Here we have 10 crystals of four elements. Their Debye temperature, mean nearest-neighbour distance and minimum direct gap were computed with PBE, using VASP 6.6.1. The formula alone gives the mean atomic mass, so that column does not depend on the calculations.

| crystal | elastic Debye temperature (K) | mean nearest-neighbour distance (Å) | minimum direct gap (eV) | mean atomic mass (u) |
|---|---|---|---|---|
| MgHgTeSe (R3m) | 164.9 | 2.72 | 0.197 | 108 |
| Ge2Sn2Te3Se (Cm) | 188.1 | 2.85 | 0.451 | 106 |
| NaBiSeS (R3m) | 224.4 | 2.91 | 1.478 | 86 |
| ZrSnPb2O6 (Cm) | 359.9 | 2.13 | 2.304 | 72 |
| Mg3Cd3Se5S (P3m1) | 213.1 | 2.59 | 1.119 | 70 |
| BaZnPF (P4/nmm) | 293.8 | 2.58 | 0.440 | 63 |
| Zn2BeHgS4 (P3m1) | 300.0 | 2.29 | 1.051 | 59 |
| ZnCdSn2O6 (Cm) | 405.1 | 2.05 | 1.048 | 51 |
| KLaZr2O6 (P4/mmm) | 541.0 | 2.24 | 3.260 | 46 |
| Al3BP2N2 (Pm) | 703.7 | 1.87 | 0.752 | 23 |

The mean atomic mass and the Debye temperature tend to move in opposite directions: where the mean atomic mass is higher, the Debye temperature is mostly lower. Look at ZrSnPb2O6 and BaZnPF to see that the rule is not strict: ZrSnPb2O6 has a higher mean atomic mass (72 u against 63 u), but a higher Debye temperature (359.9 K against 293.8 K).

Averaged over the 4 crystals that contain selenium, the Debye temperature is 197.6 K, compared with 433.9 K for the rest. At one end of the Debye temperature range we find Al3BP2N2 with 703.7 K, and at the other end MgHgTeSe with 164.9 K.